**Crystals that contain platinum: calculated volume per atom, elastic constant C44, elastic constant C11 and maximum zone-centre phonon frequency without LO shift**

The volume per atom, elastic constant C44, elastic constant C11 and maximum zone-centre phonon frequency without LO shift of 10 crystals that contain platinum have been calculated with MACE-MPA-0, using MACE. The results are collected in the following table.

| crystal | structure | volume per atom (Å³) | C44 (GPa) | C11 (GPa) | max. phonon at Γ, no LO shift (cm⁻¹) |
|---|---|---|---|---|---|
| GdPtSn2 | P4/mmm | 22.6 | 41.83 | 112 | 159.06 |
| FePd3Pt4 | P-4m2 | 15.1 | 96.99 | 280 | 213.90 |
| FeNi9PdPt | P4mm | 11.9 | 125.07 | 282 | 250.20 |
| AuPdPtSn | F-43m | 17.6 | 51.09 | 128 | 136.00 |
| Fe2Pd3Pt2 | I4/mmm | 14.6 | 94.35 | 264 | 240.18 |
| MnNiPtGe | F-43m | 14.0 | 27.83 | 129 | 200.87 |
| Fe2Co2Au3Pt | P4mm | 14.8 | 49.52 | 202 | 200.89 |
| MgPtO2 | R-3m | 11.8 | 47.34 | 163 | 568.12 |
| FeCoNiPt | P4/mmm | 12.7 | 128.35 | 293 | 238.53 |
| ZnGaAgPt | F-43m | 15.9 | 11.65 | 86 | 154.57 |

The lowest maximum zone-centre phonon frequency without LO shift was calculated for AuPdPtSn and the highest for MgPtO2, with values of 136.00 cm⁻¹ and 568.12 cm⁻¹ respectively. Where the maximum zone-centre phonon frequency without LO shift is higher, the volume per atom is mostly smaller. Against the trend, a higher maximum zone-centre phonon frequency without LO shift is found for FePd3Pt4 than for MnNiPtGe (213.90 cm⁻¹ and 200.87 cm⁻¹), whereas the volume per atom of FePd3Pt4 is larger: 15.1 Å³, compared with 14.0 Å³.